Below are the ionisation energy, electron affinity, surface energy and mean nearest-neighbour distance of 12 films that contain nitrogen. All values come from calculations with PBE in VASP.

| crystal | crystal structure | film | ionisation energy (eV) | electron affinity (eV) | surface energy (J/m²) | mean nearest-neighbour distance (Å) |
|---|---|---|---|---|---|---|
| AlAuC2N4(010) | C2/m | 6.3 Å | 6.082 | 2.65 | −0.09 | 1.410 |
| AlB2N3(100) | I-4m2 | 4.1 Å | 5.249 | 5.17 | 2.34 | 1.588 |
| B2AsN(010) | C2/m | 6.5 Å | 5.034 | 4.72 | 0.35 | 1.611 |
| Zn3Si2GeN6(10-10) | P31m | 14.0 Å | 4.956 | 4.52 | 0.99 | 1.798 |
| MgSiN2(010) | Pna2_1 | 13.0 Å | 5.471 | 2.52 | 1.93 | 1.808 |
| Al3GaPN3(11-20) | P3m1 | 4.9 Å | 5.109 | 3.73 | 1.12 | 1.914 |
| Ga2InN3(100) | Cmc2_1 | 5.0 Å | 5.897 | 4.82 | 1.56 | 1.922 |
| Sc2Al3GaN6(100) | C2/m | 9.1 Å | 3.841 | 3.01 | 2.25 | 1.974 |
| GaAl3N4(11-20) | R-3m | 7.3 Å | 4.557 | 4.35 | 2.71 | 1.975 |
| Sc5AlN6(100) | C2/m | 6.7 Å | 3.261 | 2.79 | 1.05 | 2.145 |
| SrMg2N2(11-20) | P-3m1 | 7.3 Å | 3.360 | 2.71 | 1.29 | 2.187 |
| YScN2(110) | P4/mmm | 9.5 Å | 3.151 | 3.01 | 0.90 | 2.251 |

The mean nearest-neighbour distance mostly runs against the ionisation energy: crystals with a higher ionisation energy generally show a smaller mean nearest-neighbour distance. Not every pair follows the tendency. Ga2InN3(100) has the higher ionisation energy (5.897 eV, compared with 5.034 eV for B2AsN(010)), yet its mean nearest-neighbour distance is larger (1.922 Å, compared with 1.611 Å). The ionisation energy ranges from 3.151 eV for YScN2(110) to 6.082 eV for AlAuC2N4(010).